# Crystals that contain silicon: band gaps

Calculations with PBEsol+D3 in GPAW gave band gaps for 9 crystals that contain silicon. The results are listed below. Before these calculations, the structures had been relaxed with PBEsol. The mean atomic mass follows directly from the formula. It was not calculated. Band gaps calculated with PBEsol+D3 are usually smaller than measured ones.

```
crystal           band gap (eV)  mean atomic mass (u)
SiO2 (P6_222)               5.6                  20.0
Si5GeN8 (Pm)                3.9                  23.2
Si2GeN4 (Imma)              1.8                  26.4
SiC (wurtzite)              2.2                  20.0
SiSeS (P1)                  2.7                  46.4
SnGeSiC (P3m1)              0.0                  57.9
Si5C (I-4m2)                0.0                  25.4
SiGeO4 (P-42_1m)            3.0                  27.5
CaLi4MgSi2 (R3m)            0.0                  18.5
```

3 crystals contain carbon. Their mean band gap is 0.7 eV. For the others it is 2.8 eV. The band gap and the mean atomic mass show no clear relation in this table.